The Debye temperature, Young's modulus and Poisson's ratio given below were computed for 6 crystals of space group Cmmm at the LDA level, with CP2K used for all runs.

```
crystal   elastic Debye temperature (K)  Young's modulus (GPa)  Poisson's ratio
Te                                  125                  26.07             0.43
SnPb3Te4                            206                  79.07             0.23
SnPb3Se4                            226                  86.27             0.26
SnPb3S4                             253                  92.48             0.26
LaNi2Cu3                            354                 152.75             0.32
TiSiO4                              946                 386.50             0.27
```

- Young's modulus and Debye temperature give one and the same ordering of all crystals listed.
- The lowest Debye temperature is obtained for Te (125 K) and the highest Debye temperature for TiSiO4 (946 K).
- A steady decrease in Debye temperature is seen when one element is replaced by the next one down its group: SnPb3S4 253 K, SnPb3Se4 226 K, SnPb3Te4 206 K.